Below you will find 12 crystals that contain manganese. Their net spin moment per atom and formation energy were calculated with PBEsol, and Quantum ESPRESSO was the program used. The mean atomic mass in the table is not a calculated result. It follows directly from the chemical formula.

| crystal | net moment per atom (μB) | formation energy (eV/atom) | mean atomic mass (u) |
|---|---|---|---|
| Mn5ZnO8 (F-43m) | 0.26 | -1.6071 | 33.43 |
| MnFe6 (C2/m) | 1.97 | 0.0325 | 55.72 |
| Mn2FeNi (P4/mmm) | 1.86 | 0.0989 | 56.10 |
| Mn2Fe2CoNi (P4mm) | 1.82 | 0.1207 | 56.53 |
| Mn3As (Pm-3n) | 0.86 | -0.0052 | 59.93 |
| ZrMnCu2 (P4mm) | 0.82 | 0.0714 | 68.31 |
| MnFeNi9Pt (P4mm) | 1.00 | -0.0735 | 69.51 |
| MnZn4Se5 (R3m) | 0.50 | -0.5728 | 71.13 |
| MnCoNi5Ir (Pmmm) | 1.09 | 0.0002 | 74.94 |
| MnNi6Pd5 (P4/mmm) | 0.77 | 0.0359 | 78.27 |
| MnNiSb (I-4m2) | 0.00 | -0.1031 | 78.46 |
| MnFeTe2 (P-3m1) | 1.21 | -0.0008 | 91.50 |

As a general pattern, the formation energy tends to be higher where the net spin moment per atom is larger. Some crystals may not follow it. Not every pair follows it. Compare MnFeTe2 and ZrMnCu2: the net spin moment per atom of MnFeTe2 is 1.21 μB, that of ZrMnCu2 is 0.82 μB, but for the formation energy we find -0.0008 eV/atom for MnFeTe2 and 0.0714 eV/atom for ZrMnCu2, so the formation energy of MnFeTe2 is lower. A quick scan shows that the net spin moment per atom ranges from 0.00 μB for MnNiSb up to 1.97 μB for MnFe6.